### Crystals of two elements: Fermi velocity and density of states near the Fermi level

For this report I calculated the Fermi velocity and density of states near the Fermi level of 9 crystals of two elements, using PW91 in GPAW, and the results are gathered in the table below. The crystal structures had already been relaxed with PBEsol before these calculations were done. The mean atomic mass was not calculated but simply worked out from each formula.

\begin{tabular}{lrrrr}
\hline
crystal & structure & mean Fermi velocity (×10⁵ m/s) & mean atomic mass (u) & DOS within 0.2 eV of the Fermi level (states/eV per atom) \\
\hline
CdAu & Pmma & 12.12 & 154.7 & 0.29 \\
NiSe & NiAs type & 4.48 & 68.8 & 0.62 \\
NiS & NiAs type & 3.65 & 45.4 & 0.62 \\
ZrHf & WC type & 3.33 & 134.9 & 0.90 \\
BaSi2 & P6/mmm & 5.67 & 64.5 & 0.58 \\
Ni3Pt & Cu3Au type & 2.60 & 92.8 & 1.61 \\
NiTe & NiAs type & 5.00 & 93.1 & 0.59 \\
CdTe & NiAs type & 4.64 & 120.0 & 0.20 \\
ZrCu & P4/nmm & 4.72 & 77.4 & 0.59 \\
\hline
\end{tabular}

Ni3Pt comes out with the highest density of states near the Fermi level in the table, 1.61 states/eV per atom, whilst CdTe has the lowest density of states near the Fermi level, 0.20 states/eV per atom. The data suggest that the Fermi velocity tends to decrease as the density of states near the Fermi level increases, even if not every crystal follows this. BaSi2 and CdTe are a case where the tendency fails, since BaSi2 has the higher density of states near the Fermi level (0.58 states/eV per atom compared with 0.20 states/eV per atom) but a Fermi velocity that is higher (5.67 ×10⁵ m/s compared with 4.64 ×10⁵ m/s). The mean density of states near the Fermi level is 0.86 states/eV per atom for the 4 crystals that contain nickel and 0.51 states/eV per atom for all the others.